## Density of states near the Fermi level, change in volume per atom and distance to the site's neighbours of point defects in crystals that contain germanium

This entry collects 8 point defects in crystals that contain germanium. For each one I list the density of states near the Fermi level, change in volume per atom and distance to the site's neighbours, calculated in GPAW at the PBE level.

| crystal | crystal structure | defect | DOS within 0.4 eV of the Fermi level (states/eV per atom) | change in volume (%) | mean distance to neighbours (Å) |
|---|---|---|---|---|---|
| Si2GeC | P-4m2 | 25% Ga | 0.136 | 1.9 | 2.19 |
| Si2Ge3Pb | P3m1 | P-doped, +0.75% biaxial strain in the (0001) plane, cell of 24 atoms | 0.239 | -0.5 | 2.54 |
| WSiGe | Amm2 | 8.33% Mn | 0.230 | -0.8 | 2.65 |
| Si2Ge3Sn | P3m1 | S-doped, cell of 24 atoms | 0.224 | -0.1 | 2.65 |
| Si3Ge5C2 | Cm | 20% Sb | 0.197 | 4.8 | 2.66 |
| Zr2SiGe | P2_1/m | 12.5% Nb | 0.354 | -1.6 | 2.79 |
| Ti2SiGe | Pmmm | 12.5% Al | 0.669 | 0.3 | 2.81 |
| Ca2CdGe | Fmmm | 12.5% Hf | 0.461 | -3.7 | 3.33 |

The distance to the site's neighbours of Ca2CdGe with 12.5% Hf, 3.33 Å, is the largest distance to the site's neighbours here, while that of Si2GeC with 25% Ga, 2.19 Å, is the smallest distance to the site's neighbours. Where the distance to the site's neighbours is larger, the density of states near the Fermi level is usually higher too. The rule is not strict. I note Si3Ge5C2 with 20% Sb as an exception. Against P-doped Si2Ge3Pb, it has the larger distance to the site's neighbours (2.66 Å against 2.54 Å), while its density of states near the Fermi level is lower (0.197 states/eV per atom against 0.239 states/eV per atom). Similar distance to the site's neighbours, different density of states near the Fermi level: Zr2SiGe with 12.5% Nb has 2.79 Å and 0.354 states/eV per atom, Ti2SiGe with 12.5% Al has 2.81 Å and 0.669 states/eV per atom.